# Data on films with (001) faces that contain oxygen: band gap, ionisation energy and mean nearest-neighbour distance

The band gap, ionisation energy and mean nearest-neighbour distance of the 8 films with (001) faces that contain oxygen in the following table are calculated values, obtained with PBE as implemented in CP2K 2026.2.

| crystal | crystal structure | film | band gap (eV) | ionisation energy (eV) | mean nearest-neighbour distance (Å) |
|---|---|---|---|---|---|
| ZnO(001) | rock salt | 8.5 Å | 0.648 | 5.2 | 2.158 |
| Ag4WO4(001) | I4/mmm | 9.7 Å | 1.411 | 5.3 | 2.119 |
| GeO2(001) | P4_2/mnm | 5.8 Å | 1.977 | 8.2 | 1.831 |
| SrO(001) | rock salt | 7.8 Å | 2.495 | 3.5 | 2.556 |
| BiVO4(001) | I4_1/a | 5.9 Å | 2.588 | 7.4 | 1.831 |
| TiGe2O6(001) | C2 | 5.9 Å | 2.720 | 7.9 | 1.718 |
| ZrGeO4(001) | I4_1/a | 5.3 Å | 3.423 | 7.4 | 1.855 |
| HfO2(001) | P2_1/c | 7.8 Å | 4.217 | 7.2 | 1.980 |

Of all the crystals in the table, GeO2(001) shows the highest ionisation energy (8.2 eV) and SrO(001) the lowest (3.5 eV). The mean nearest-neighbour distance and the ionisation energy tend to move in opposite directions: where the mean nearest-neighbour distance is larger, the ionisation energy is mostly lower. GeO2(001) and TiGe2O6(001) go against this: GeO2(001) has the larger mean nearest-neighbour distance of the two (1.831 Å against 1.718 Å), yet its ionisation energy is higher (8.2 eV against 7.9 eV). Taken separately, the 3 crystals that contain germanium average 7.8 eV in ionisation energy, and the rest average 5.7 eV.